For 8 crystals of space group P6_3/mmc that contain oxygen, the table reports mean nearest-neighbour distance and density as obtained from calculations with SevenNet-0+D3(BJ). These calculations were carried out in SevenNet 0.13.0. Unlike the other columns, the mean atomic mass comes from the formula alone.

<table>
<tr><th>crystal</th><th>mean nearest-neighbour distance (Å)</th><th>density (g/cm³)</th><th>mean atomic mass (u)</th></tr>
<tr><td>K2CO3</td><td>1.7950</td><td>2.32</td><td>23</td></tr>
<tr><td>TiO2</td><td>1.8149</td><td>1.80</td><td>27</td></tr>
<tr><td>AlInO3</td><td>1.9479</td><td>5.70</td><td>38</td></tr>
<tr><td>BaTiO3</td><td>2.1476</td><td>5.81</td><td>47</td></tr>
<tr><td>InCuO2</td><td>1.9290</td><td>6.28</td><td>53</td></tr>
<tr><td>LiTaO2</td><td>2.1150</td><td>9.66</td><td>55</td></tr>
<tr><td>NaTaO2</td><td>2.1894</td><td>9.06</td><td>59</td></tr>
<tr><td>KTaO2</td><td>2.2843</td><td>8.04</td><td>63</td></tr>
</table>

The mean nearest-neighbour distance ranges from 1.7950 Å for K2CO3 to 2.2843 Å for KTaO2. The data show a tendency for the mean nearest-neighbour distance and the mean atomic mass to move together. A crystal with a larger mean nearest-neighbour distance mostly has a higher mean atomic mass. One exception concerns AlInO3 and InCuO2. Of the two, AlInO3 has the larger mean nearest-neighbour distance, at 1.9479 Å compared with 1.9290 Å. Its mean atomic mass of 38 u is nevertheless lower than the 53 u found for InCuO2.